### Computed values of ionisation energy, electron affinity and band gap for sheets that contain selenium

This table holds calculated ionisation energy, electron affinity and band gap for 8 sheets that contain selenium. I ran the calculations in VASP 6.6.1 at the TPSS level. For the structures I relied on a prior relaxation with PBE+D3(BJ).

```
crystal                       form  ionisation energy (eV)  electron affinity (eV)  band gap (eV)
SnSeS                 single layer                    6.20                     5.2          1.019
BiSbTeSe2             single layer                    5.65                     4.7          0.985
WSeS                  single layer                    5.39                     3.7          1.702
Bi2Se3     turned 180°, Se over Bi                    5.64                     5.1          0.589
In2SeS                    2 layers                    5.82                     4.5          1.344
MoSe2                 single layer                    5.36                     3.8          1.568
SnSe2                     4 layers                    5.93                     5.3          0.630
InSe                      3 layers                    5.54                     4.6          0.946
```

In this table the largest electron affinity belongs to SnSe2, with 5.3 eV, and the smallest electron affinity to WSeS, with 3.7 eV. The electron affinity and the band gap tend to move in opposite directions, with some exceptions. One deviation concerns SnSeS and InSe: with 5.2 eV against 4.6 eV, SnSeS has the larger electron affinity, yet its band gap, 1.019 eV, is larger than the 0.946 eV of InSe.